# Substitution energy, distance to the site's neighbours and change in volume per atom of tellurium-doped crystals: calculated values

Below, 14 tellurium-doped crystals are listed together with their substitution energy, distance to the site's neighbours and change in volume per atom, which were obtained from PET-OMat-S+D3(BJ) calculations in UPET 0.3.1.

| crystal | crystal structure | defect | substitution energy (eV) | mean distance to neighbours (Å) | change in volume (%) |
|---|---|---|---|---|---|
| MgZnCdS3 | P3m1 | Te-doped, cell of 24 atoms | 1.354 | 2.7742 | 3.52 |
| W2SeS3 | P3m1 | Te-doped, cell of 24 atoms | 1.408 | 2.7056 | 3.34 |
| WMoSe2S2 | P3m1 | Te-doped, cell of 24 atoms | 1.101 | 2.6938 | 2.92 |
| GaS | P6_3/mmc | Te-doped, cell of 32 atoms | 1.161 | 2.6037 | 2.89 |
| CaCl2 | Pnnm | Te-doped, cell of 24 atoms | 3.915 | 3.0405 | 2.47 |
| ZrS2 | CdI2 type | Te-doped, cell of 27 atoms | 1.326 | 2.8725 | 2.29 |
| MgCl2 | P4_2/mnm | Te-doped, −1% biaxial strain in the (001) plane, cell of 24 atoms | 3.933 | 2.7255 | 2.17 |
| YIO | P4/nmm | Te-doped, cell of 24 atoms | 1.948 | 3.7648 | 2.13 |
| InAs | wurtzite | Te-doped, cell of 36 atoms | -0.141 | 2.8884 | 1.65 |
| HfSn4Se3S7 | Cm | Te-doped, cell of 30 atoms | 0.561 | 2.8899 | 1.40 |
| Se | P3_221 | Te-doped, cell of 27 atoms | 0.009 | 2.6233 | 0.96 |
| GaInSb2 | P1 | Te-doped, cell of 36 atoms | -0.227 | 2.8531 | 0.66 |
| SnSe2 | CdI2 type | Te-doped, cell of 27 atoms | 0.472 | 2.9165 | 0.16 |
| Al4SbAs2P | Pm | Te-doped, cell of 32 atoms | -0.291 | 2.6836 | -0.08 |

The smallest change in volume per atom was calculated for Te-doped Al4SbAs2P and the largest for Te-doped MgZnCdS3, with values of -0.08 % and 3.52 % respectively. Where the substitution energy is higher, the change in volume per atom is mostly larger too. Against the trend, a higher substitution energy is found for Te-doped YIO than for Te-doped WMoSe2S2 (1.948 eV and 1.101 eV), whereas the change in volume per atom of Te-doped YIO is smaller: 2.13 %, compared with 2.92 %. The mean change in volume per atom is 2.73 % for the 6 crystals that contain sulfur and 1.26 % for all others.